All values in this table were calculated with PBEsol, using VASP. It covers the maximum zone-centre phonon frequency without LO shift and shear modulus of 10 crystals of space group I-4m2.

| crystal | max. phonon at Γ, no LO shift (cm⁻¹) | shear modulus (GPa) |
|---|---|---|
| Ga4InAs5 | 268.3 | 38.5 |
| Si2SnC3 | 793.3 | 138.3 |
| TaSi2C3 | 789.7 | 80.7 |
| ZrHfS4 | 329.3 | 28.1 |
| Ga3In2As4P | 325.2 | 36.3 |
| B3SbAs2 | 687.1 | 108.8 |
| Al3Sb2P | 379.7 | 32.5 |
| BeCd2Se3 | 471.2 | 20.8 |
| Hg3Se2S | 229.8 | 14.6 |
| Cd5Te4Se | 170.7 | 14.3 |

The highest maximum zone-centre phonon frequency without LO shift in the table belonged to Si2SnC3, at 793.3 cm⁻¹, and the lowest to Cd5Te4Se, at 170.7 cm⁻¹. In most cases, the crystals with the higher maximum zone-centre phonon frequency without LO shift also showed the higher shear modulus. The trend did not hold for BeCd2Se3 compared with Ga4InAs5. Although BeCd2Se3 had the higher maximum zone-centre phonon frequency without LO shift (471.2 cm⁻¹ versus 268.3 cm⁻¹), its shear modulus (20.8 GPa) was lower than that of Ga4InAs5 (38.5 GPa). The maximum zone-centre phonon frequency without LO shift of Si2SnC3 (793.3 cm⁻¹) was close to that of TaSi2C3 (789.7 cm⁻¹), while the shear modulus differed markedly, at 138.3 GPa and 80.7 GPa. Averaged over the 3 crystals that contain selenium, the maximum zone-centre phonon frequency without LO shift was 290.6 cm⁻¹. For the rest it was 510.4 cm⁻¹.